### Calculated change in volume per atom, substitution energy and gap between filled and empty levels of tellurium-doped crystals

The table lists the change in volume per atom, substitution energy and gap between filled and empty levels of 14 tellurium-doped crystals, calculated with r2SCAN in the unnamed code.

<table>
<tr><th>crystal</th><th>crystal structure</th><th>defect</th><th>change in volume (%)</th><th>substitution energy (eV)</th><th>gap between filled and empty levels (eV)</th></tr>
<tr><td>Si3N4</td><td>P31c</td><td>Te-doped, cell of 28 atoms</td><td>5.05</td><td>8.5</td><td>2.48</td></tr>
<tr><td>Cu2O</td><td>Pn-3m</td><td>Te-doped, cell of 24 atoms</td><td>5.02</td><td>1.2</td><td>0.00</td></tr>
<tr><td>CdP2</td><td>Pna2_1</td><td>Te-doped, cell of 24 atoms</td><td>3.46</td><td>1.5</td><td>0.00</td></tr>
<tr><td>SrTiO3</td><td>I4/mcm</td><td>Te-doped, cell of 40 atoms</td><td>3.00</td><td>9.0</td><td>0.25</td></tr>
<tr><td>GaCuSe2</td><td>I-42d</td><td>Te-doped, cell of 32 atoms</td><td>2.38</td><td>3.3</td><td>0.00</td></tr>
<tr><td>Rb5CuSe3</td><td>P-62m</td><td>Te-doped, cell of 27 atoms</td><td>2.05</td><td>0.2</td><td>0.65</td></tr>
<tr><td>ThSeO</td><td>P4/nmm</td><td>Te-doped, cell of 24 atoms</td><td>2.03</td><td>1.3</td><td>1.13</td></tr>
<tr><td>Bi2SeO2</td><td>I4/mmm</td><td>Te-doped, cell of 25 atoms</td><td>2.00</td><td>0.6</td><td>0.69</td></tr>
<tr><td>MgCd5S6</td><td>P3m1</td><td>Te-doped, cell of 36 atoms</td><td>1.89</td><td>0.8</td><td>1.53</td></tr>
<tr><td>CdS</td><td>wurtzite</td><td>Te-doped, cell of 48 atoms</td><td>1.46</td><td>3.4</td><td>0.78</td></tr>
<tr><td>AlIn4Sb2P3</td><td>R3m</td><td>Te-doped, cell of 30 atoms</td><td>1.26</td><td>0.3</td><td>0.00</td></tr>
<tr><td>Ag2HgSiSe2S2</td><td>C2</td><td>Te-doped, cell of 32 atoms</td><td>1.15</td><td>0.5</td><td>0.52</td></tr>
<tr><td>GeSe2</td><td>I-42d</td><td>Te-doped, cell of 48 atoms</td><td>0.95</td><td>0.5</td><td>1.83</td></tr>
<tr><td>La4BiSb3</td><td>Pm-3m</td><td>Te-doped, cell of 32 atoms</td><td>−0.25</td><td>−1.6</td><td>0.00</td></tr>
</table>

Crystals with a higher substitution energy generally had a larger change in volume per atom, although the trend was not strict. Compared with Te-doped Cu2O, Te-doped CdS had a higher substitution energy (3.4 eV against 1.2 eV) but a smaller change in volume per atom (1.46 % against 5.02 %), contrary to the trend. The highest substitution energy in the set belonged to Te-doped SrTiO3, at 9.0 eV, while Te-doped La4BiSb3 had the lowest substitution energy, at −1.6 eV. Each defect was neutral, and its energy was computed for atoms exchanged with the pure elements.